A table of density and volume per atom for crystals that contain antimony

UPET calculations at the PET-OMat-S level supplied the density and volume per atom of the 10 crystals that contain antimony collected here. No calculation is behind the mean atomic mass. The formula of each crystal determines it.

```
crystal          structure  mean atomic mass (u)  density (g/cm³)  volume per atom (Å³)
CrNiSb        half-Heusler                    77             7.64                16.838
In4SbN3               P3m1                    78             6.50                19.902
Ca3Ag2AuSb2P            Pm                    90             6.36                23.427
Al5SbAs4               R3m                    56             3.72                24.804
Al2InB3Sb6              Cm                    78             5.16                24.967
AlGa2Sb3            P6_3mc                    89             4.89                30.111
Ga3InSb3As            P3m1                    96             5.27                30.113
Ga2InSb3              P3m1                   103             5.32                32.230
SbTe4               P4/mcc                   126             6.16                34.073
GeBiSbTe4               P2                   131             6.30                34.383
```

As a rule, though not without exceptions, the mean atomic mass is higher where the volume per atom is larger. One pair that goes against it is Al5SbAs4 and In4SbN3. Although Al5SbAs4 has the larger volume per atom, 24.804 Å³ compared with 19.902 Å³, its mean atomic mass of 56 u is lower than the 78 u of In4SbN3. Those that contain gallium, 3 in all, reach a mean volume per atom of 30.818 Å³, while the remaining crystals average 25.485 Å³.